Using UPET, we computed the formation energy and volume per atom of 7 crystals of space group I4/mmm at the PET-MAD-S 1.6 level. The results are listed in the table.

\begin{tabular}{lrr}
\hline
crystal & formation energy (eV/atom) & volume per atom (Å³) \\
\hline
SrC2 & -0.20 & 19.119 \\
Ba3Zr2Te7 & -1.50 & 37.741 \\
Na3ScBr4F2 & -2.36 & 34.713 \\
HfVGe & -0.67 & 16.434 \\
Sn4PbTe5 & -0.33 & 33.099 \\
Li4AgF5 & -2.65 & 10.603 \\
Sb2TeS2 & -0.03 & 25.621 \\
\hline
\end{tabular}

Among the crystals considered, Sb2TeS2 has the highest formation energy (-0.03 eV/atom), whereas Li4AgF5 has the lowest formation energy (-2.65 eV/atom). The formation energy and the volume per atom vary largely independently of one another in the present data.